Calculated gap between filled and empty levels and defect formation energy for a set of point defects in crystals that contain phosphorus

The table below lists the gap between filled and empty levels and defect formation energy of 13 point defects in crystals that contain phosphorus. All values were calculated with PBEsol in ABINIT.

| crystal | crystal structure | defect | gap between filled and empty levels (eV) | defect formation energy (eV) |
|---|---|---|---|---|
| AlB2P3 | P3m1 | B-on-P antisite (next to 4 B), cell of 24 atoms | 0.000 | 2.7 |
| GaBAsP | R3m | B-on-As antisite, −1.2% biaxial strain in the (0001) plane, cell of 28 atoms | 0.000 | 2.4 |
| GaInP2 | P-4m2 | P-on-In antisite, cell of 32 atoms | 0.000 | 2.2 |
| PtP2 | Pa-3 | Pt vacancy, cell of 23 atoms | 0.000 | 6.3 |
| GaAlP2 | P3m1 | Al-on-P antisite (site 4 of 6), cell of 36 atoms | 0.000 | 4.0 |
| Al3Ga2As2P3 | Cm | As-on-Ga antisite (next to 2 As and 2 P), cell of 30 atoms | 0.370 | 2.2 |
| B2PN | P3m1 | N-on-P antisite, cell of 36 atoms | 0.590 | -1.9 |
| Al3In2As3P2 | R3m | P-on-As antisite (site 2 of 3), cell of 30 atoms | 0.868 | -0.1 |
| PH4F | P6_3mc | H vacancy (next to 1 F), cell of 35 atoms | 1.042 | 2.0 |
| Al2GaAs2P | P3m1 | Ga-on-Al antisite (next to 1 As and 3 P), cell of 24 atoms | 1.169 | 0.3 |
| Al3In2P5 | R3m | Al-on-In antisite (site 1 of 2), cell of 30 atoms | 1.231 | -0.9 |
| AlGa3AsP3 | R3m | P-on-As antisite, cell of 32 atoms | 1.279 | -0.3 |
| AlGa3P4 | P3m1 | Al-on-Ga antisite (site 3 of 3), cell of 32 atoms | 1.393 | -0.3 |

The gap between filled and empty levels and the defect formation energy vary largely in opposite directions: a larger gap between filled and empty levels usually coincides with a lower defect formation energy. The Ga-on-Al antisite in Al2GaAs2P and the N-on-P antisite in B2PN do not follow the tendency. The gap between filled and empty levels is 1.169 eV for the Ga-on-Al antisite in Al2GaAs2P and 0.590 eV for the N-on-P antisite in B2PN, so larger for the Ga-on-Al antisite in Al2GaAs2P, while the defect formation energy of the Ga-on-Al antisite in Al2GaAs2P (0.3 eV) is higher than that of the N-on-P antisite in B2PN (-1.9 eV). On average, the gap between filled and empty levels is 0.197 eV for the 3 crystals that contain boron and 0.735 eV for the others. Energies are given for neutral defects, with the pure elements serving as the reference for atoms added or removed.